We ran HSE06 calculations in VASP 6.6.1 for 11 films with (10-10) faces. The table shows the resulting electron affinity, minimum direct gap and ionisation energy. Before the calculations, the structures were relaxed with PBE.

```
crystal            crystal structure             film  electron affinity (eV)  minimum direct gap (eV)  ionisation energy (eV)
InN(10-10)                  wurtzite           15.5 Å                    4.95                    0.781                    5.73
Pb4SeS3(10-10)                  R-3m            6.2 Å                    4.18                    0.869                    5.00
SnPb2Te2Se(10-10)              P-3m1           15.7 Å                    3.83                    0.937                    4.71
InSb(10-10)                 wurtzite            8.1 Å                    3.72                    1.285                    4.98
InAs(10-10)                 wurtzite            7.5 Å                    3.92                    1.379                    5.30
Al6As5P(10-10)                  P31m           18.1 Å                    3.61                    2.352                    5.81
ScAl2N3(10-10)                 P-3m1            9.1 Å                    2.56                    2.369                    4.78
AlP(10-10)                  wurtzite           13.5 Å                    3.66                    2.690                    6.15
AgHF2(10-10)                    R-3m            8.9 Å                    4.94                    2.725                    7.66
Si(10-10)                        R-3  3.4 Å, H-capped                    2.39                    3.571                    5.96
MgO(10-10)                  P6_3/mmc            9.1 Å                    1.93                    4.453                    6.38
```

In ionisation energy, SnPb2Te2Se(10-10) sits at the bottom with 4.71 eV. AgHF2(10-10) sits at the top with 7.66 eV. The minimum direct gap and the ionisation energy mostly go together: a larger minimum direct gap usually means a higher ionisation energy. Compare ScAl2N3(10-10) and InN(10-10). ScAl2N3(10-10) has a larger minimum direct gap (2.369 eV, against 0.781 eV for InN(10-10)), but a lower ionisation energy (4.78 eV, against 5.73 eV). AlP(10-10) and AgHF2(10-10) match closely in minimum direct gap, at 2.690 eV and 2.725 eV. In ionisation energy they differ clearly, at 6.15 eV and 7.66 eV.